Computed formation energy, mean nearest-neighbour distance and density, crystals that contain tungsten

Entries: 9 crystals that contain tungsten. Columns: formation energy, mean nearest-neighbour distance and density, as calculated with LDA in VASP 6.6.1. The mean atomic mass follows directly from the formula and is not a calculated value. Calculations like these leave open whether each crystal can be made. A few have never existed outside of paper.

```
crystal   structure  formation energy (eV/atom)  mean atomic mass (u)  mean nearest-neighbour distance (Å)  density (g/cm³)
IrRuWMo        Pmmm                       -0.15                   143                                2.725           16.554
NbW            Cmmm                       -0.07                   138                                2.754           14.214
CoW          P4/mmm                       -0.03                   121                                2.591           16.206
CoW         WC type                        0.18                   121                                2.574           15.801
HfW2MoN2       P4mm                       -0.90                   112                                2.143           15.278
TaCrWC         P3m1                        0.06                   107                                2.255           14.115
Cs4WTeO6         P3                       -1.88                    78                                2.208            5.203
HfWO4         I-4m2                       -2.90                    71                                2.000            9.820
WSiC2        P6_3mc                        0.31                    59                                1.920            8.584
```

The formation energy ranges from -2.90 eV/atom for HfWO4 to 0.31 eV/atom for WSiC2. The formation energy and the density show no clear relation in this table.